We calculated the longitudinal speed of sound, elastic constant C33 and elastic constant C11 of 16 crystals that contain tantalum with PBEsol, using the unnamed code. The results are collected in the table.

```
crystal             longitudinal speed of sound (km/s)  C33 (GPa)  C11 (GPa)
LiTaSe3 (R3c)                                     3.50      94.89         85
TaCu3S4 (I-42m)                                   4.56     113.78        113
Ti3TaGe2 (I4mm)                                   5.44     318.24        203
ZrTaSi2 (R-3m)                                    5.37     176.97        224
TaAlCoNi (P4mm)                                   5.61     306.50        308
Ta2Al3Pt (R-3m)                                   5.55     399.11        336
TiTa4Mo5 (P4/mmm)                                 4.96     345.60        359
Ta2IrW (P4/mmm)                                   4.60     433.80        375
TaSi2 (P6_222)                                    6.60     488.53        384
SrCaTa2O6 (P4/mmm)                                6.23     420.86        425
Ta6CN2 (P-31m)                                    5.60     495.22        477
Ta2VN3 (P-6m2)                                    7.40     875.53        656
Ta3VN4 (P-6m2)                                    7.21     865.60        659
ZrHf2TaN4 (I-4m2)                                 6.38     666.22        666
TaN (WC type)                                     6.81     859.29        675
HfTi2TaN4 (I-4m2)                                 7.26     663.98        689
```

No crystal in the table exceeds the elastic constant C11 of HfTi2TaN4, which is 689 GPa, and none falls below that of LiTaSe3, which is 85 GPa. In most cases, the crystals with a higher elastic constant C33 are also those with a higher elastic constant C11. The tendency does not hold for Ta2VN3 and HfTi2TaN4. With 875.53 GPa against 663.98 GPa, Ta2VN3 has the higher elastic constant C33, but with 656 GPa against 689 GPa, its elastic constant C11 is lower. It should be remembered that not all of these crystals need be makeable. The calculations do not decide this, and some exist only on paper.